Formation energy and minimum direct gap of crystals that contain oxygen

The table below gives the formation energy and minimum direct gap of 14 crystals that contain oxygen, calculated with PBEsol in VASP. Unlike the other columns, the mean atomic mass is taken from the formula, not calculated.

```
crystal    structure  formation energy (eV/atom)  minimum direct gap (eV)  mean atomic mass (u)
NaPb2BiO6       P4mm                     -1.0481                      0.7                 74.24
Ag3PO3           R3c                     -0.8614                      1.4                 57.51
Sc2AgAuO4      P-6m2                     -2.3156                      2.0                 57.34
MgTa2O6     P4_2/mnm                     -2.9571                      2.9                 53.58
Zr3PbO4F6      Fm-3m                     -3.4233                      3.5                 47.06
MgSc2HfO6         R3                     -3.4540                      4.6                 38.87
Zr2TiO6         C222                     -3.1413                      4.3                 36.26
SrAl2SnO6        R32                     -2.5692                      0.7                 35.63
LuScSi2O7         C2                     -3.3332                      4.9                 35.28
CaZrO2F2         R3m                     -3.6243                      4.1                 33.55
MgMoO4      I4_1/amd                     -2.3016                      3.7                 30.71
ScFeO3           R32                     -2.3475                      0.9                 29.76
CaTiO3           R3m                     -3.2232                      2.9                 27.19
Mg2Ni3O8      P6_3mc                     -1.3835                      0.4                 27.13
```

At 4.9 eV, the minimum direct gap of LuScSi2O7 is the largest in the set. At the other end is Mg2Ni3O8, with 0.4 eV. On the whole, the minimum direct gap and the formation energy move in opposite directions: a larger minimum direct gap mostly goes with a lower formation energy. The trend does not hold for Zr2TiO6 and Zr3PbO4F6. Although Zr2TiO6 has a larger minimum direct gap (4.3 eV versus 3.5 eV), its formation energy is higher, at -3.1413 eV/atom compared with -3.4233 eV/atom. A further case is LuScSi2O7 compared with CaZrO2F2. Although LuScSi2O7 has the larger minimum direct gap (4.9 eV versus 4.1 eV), its formation energy is higher, at -3.3332 eV/atom versus -3.6243 eV/atom. On average, the minimum direct gap is 4.0 eV for the 3 crystals that contain zirconium, and 2.3 eV for the rest.